9 nitrogen-doped crystals, gap between filled and empty levels and maximum atomic spin moment. All values calculated with LDA in SIESTA. Before these calculations, all structures had been relaxed with PBE.

```
crystal	crystal structure	defect	gap between filled and empty levels (eV)	max. spin moment of an atom (μB)
BaSr2MgGe2O8	P-3m1	N-doped, cell of 28 atoms	0.00	0.74
TiO2	P3_121	N-doped, cell of 27 atoms	0.03	0.71
Sc2O3	C2/m	N-doped, cell of 30 atoms	0.32	0.70
Nb2O5	C2/c	N-doped, cell of 28 atoms	0.23	0.61
MgZnO2	P3m1	N-doped, cell of 36 atoms	0.00	0.60
PbTiO3	Cmm2	N-doped, −2.4% biaxial strain in the (110) plane, cell of 40 atoms	0.00	0.59
MgO	I4/mmm	N-doped, +0.8% biaxial strain in the (001) plane, cell of 54 atoms	0.00	0.57
MgZn3O4	I222	N-doped, −1.5% biaxial strain in the (100) plane, cell of 32 atoms	0.00	0.49
Mg2C2S3O3	C2	N-doped, cell of 30 atoms	0.15	0.45
```

The data show no clear dependence of gap between filled and empty levels on maximum atomic spin moment. N-doped TiO2 and N-doped Sc2O3 have nearly the same maximum atomic spin moment (0.71 μB and 0.70 μB) but clearly different gaps between filled and empty levels (0.03 eV and 0.32 eV). The largest maximum atomic spin moment belongs to N-doped BaSr2MgGe2O8, at 0.74 μB. The smallest belongs to N-doped Mg2C2S3O3, at 0.45 μB.